The following data cover 6 zirconium-doped crystals that contain iridium. For each crystal they give the density of states near the Fermi level, change in volume per atom and distance to the site's neighbours, calculated with PBEsol in the unnamed code.

```
crystal     crystal structure                      defect  DOS within 0.4 eV of the Fermi level (states/eV per atom)  change in volume (%)  mean distance to neighbours (Å)
Sc4Ir7Si6               Im-3m  Zr-doped, cell of 34 atoms                                                      0.425                   0.2                           2.8567
NbIr                   P4/mmm  Zr-doped, cell of 32 atoms                                                      0.827                   0.7                           2.8557
TiIr3              Cu3Au type  Zr-doped, cell of 32 atoms                                                      0.726                   1.0                           2.7620
Ir                        fcc  Zr-doped, cell of 27 atoms                                                      0.892                   1.3                           2.7210
Ti2PtIrSi4                 Pm  Zr-doped, cell of 32 atoms                                                      0.459                   1.2                           2.6471
IrO2                 P4_2/mnm  Zr-doped, cell of 24 atoms                                                      0.444                   2.8                           2.0515
```

Of the crystals listed, Zr-doped Sc4Ir7Si6 has the largest distance to the site's neighbours, at 2.8567 Å. The smallest distance to the site's neighbours belongs to Zr-doped IrO2, at 2.0515 Å. In most cases, a larger distance to the site's neighbours goes with a smaller change in volume per atom. One exception concerns Zr-doped Ir and Zr-doped Ti2PtIrSi4. Of the two, Zr-doped Ir has the larger distance to the site's neighbours, at 2.7210 Å compared with 2.6471 Å. Its change in volume per atom of 1.3 % is nevertheless larger than the 1.2 % found for Zr-doped Ti2PtIrSi4.